**Point defects in crystals that contain tungsten: calculated change in volume per atom and gap between filled and empty levels**

The table gives the change in volume per atom and gap between filled and empty levels of 8 point defects in crystals that contain tungsten, all of which I computed at the HSE06 level using the unnamed code.

| crystal | crystal structure | defect | change in volume (%) | gap between filled and empty levels (eV) |
|---|---|---|---|---|
| AlWO4 | C2/m | Br-doped, cell of 36 atoms | 6.082 | 1.1 |
| BaWO4 | I4_1/a | S-doped, cell of 24 atoms | 4.939 | 4.7 |
| MgWO4 | P2/c | Ag-doped, cell of 24 atoms | 3.721 | 1.4 |
| WSi2 | P6_222 | 16.7% S | 2.382 | 0.0 |
| ZnWO4 | P2/c | Hf-doped, cell of 24 atoms | 1.191 | 0.0 |
| WO3 | P6/mmm | Cu-doped, cell of 24 atoms | -1.504 | 0.0 |
| CaWO4 | I4_1/a | 25% Mg | -4.234 | 5.5 |
| SrWO4 | I4_1/a | 25% Lu | -6.186 | 1.1 |

I find no clear relation between the change in volume per atom and the gap between filled and empty levels in this set.